Computed formation energy, density, volume per atom and minimum direct gap of crystals that contain oxygen

All values in the table come from PBE calculations in VASP, and they cover the formation energy, density, volume per atom and minimum direct gap of 13 crystals that contain oxygen.

```
crystal     structure  formation energy (eV/atom)  density (g/cm³)  volume per atom (Å³)  minimum direct gap (eV)
Hf8O13            R-3                      -3.116             9.14                 14.15                    0.956
GeO2               C2                      -1.585             2.88                 20.11                    3.531
LaTlCdMoO6      F-43m                      -1.855             7.48                 14.38                    1.966
HfSnPb2O6       Fm-3m                      -1.975             9.47                 14.16                    2.515
Ba2ZrHfO6       Fm-3m                      -3.338             7.08                 15.01                    3.303
ZrGeSn2O8         I-4                      -1.996             6.48                 11.30                    1.955
ZrSiSn2O6        Amm2                      -2.228             5.45                 13.81                    2.040
ZrSiSn2O8        C2/m                      -2.242             5.86                 11.45                    2.147
Al2SiO5          Pnma                      -2.943             3.14                 10.71                    5.099
La3Ti2N3O4      I-4m2                      -2.511             6.35                 13.49                    1.040
ScGaO3           Pnma                      -2.625             5.19                 10.42                    4.027
Li2PdP2O7        Imma                      -2.008             3.12                 13.04                    0.917
BaCaZr2O6       Fm-3m                      -3.229             5.16                 14.66                    3.205
```

Of all the crystals here, GeO2 has the highest formation energy (-1.585 eV/atom) and Ba2ZrHfO6 the lowest (-3.338 eV/atom). No clear link shows up between the formation energy and the minimum direct gap in this set. PBE usually gives volumes slightly larger than measured, and so densities slightly too low.